So what we're looking at is density, lattice parameter a and band gap for 15 crystals of space group Pm-3m that contain oxygen, all calculated with r2SCAN in VASP.

| crystal | density (g/cm³) | a (Å) | band gap (eV) |
|---|---|---|---|
| Mg4SeO3 | 3.7 | 4.639 | 4.06 |
| ZrHf3O8 | 9.7 | 5.048 | 3.97 |
| Mg3NiO4 | 4.4 | 4.181 | 2.76 |
| Mg4Se3O | 4.0 | 5.245 | 2.11 |
| K3BrO | 2.5 | 5.197 | 1.35 |
| CaCd3O4 | 6.9 | 4.741 | 0.39 |
| SrCd3O4 | 7.2 | 4.837 | 0.20 |
| Ca3GaO | 3.1 | 4.785 | 0.00 |
| BaCa3O | 3.0 | 5.352 | 0.00 |
| Hf3GeO8 | 9.9 | 4.981 | 0.00 |
| Ba3GaO | 5.2 | 5.427 | 0.00 |
| Cd3SnO | 7.7 | 4.665 | 0.00 |
| Sc3AlO | 3.5 | 4.381 | 0.00 |
| Hf3NbO8 | 9.9 | 5.021 | 0.00 |
| WO | 14.2 | 4.128 | 0.00 |

Among these crystals, Ba3GaO has the largest lattice parameter a, 5.427 Å, while WO has the smallest, 4.128 Å. Density and lattice parameter a don't seem to be connected in any clear way for these crystals.